Shown below are 13 elemental crystals with their density and mean nearest-neighbour distance. All values were calculated with RPBE using SIESTA.

\begin{tabular}{lrrr}
\hline
crystal & structure & density (g/cm³) & mean nearest-neighbour distance (Å) \\
\hline
Ni & fcc & 8.72 & 2.510 \\
Rh & fcc & 11.92 & 2.727 \\
W & bcc & 18.61 & 2.773 \\
Mo & hcp & 9.72 & 2.775 \\
Au & bcc & 17.51 & 2.895 \\
Sn & Imma & 6.64 & 3.115 \\
Sb & P4/mmm & 6.45 & 3.140 \\
In & bcc & 6.43 & 3.377 \\
In & fcc & 6.52 & 3.458 \\
Na & bcc & 0.99 & 3.687 \\
Ba & fcc & 4.01 & 4.318 \\
Ba & hcp & 3.94 & 4.333 \\
K & bcc & 0.96 & 4.445 \\
\hline
\end{tabular}

On the whole, the crystals whose mean nearest-neighbour distance is larger are those whose density is lower. The trend does not hold everywhere. Compared with Ni, Au has a larger mean nearest-neighbour distance (2.895 Å against 2.510 Å), but its density is higher (17.51 g/cm³ against 8.72 g/cm³).

Among these crystals, the mean nearest-neighbour distance is largest for K and smallest for Ni, at 4.445 Å and 2.510 Å respectively. A similar mean nearest-neighbour distance does not guarantee a similar density. W (2.773 Å) and Mo (2.775 Å) are close in mean nearest-neighbour distance, yet their density is 18.61 g/cm³ and 9.72 g/cm³.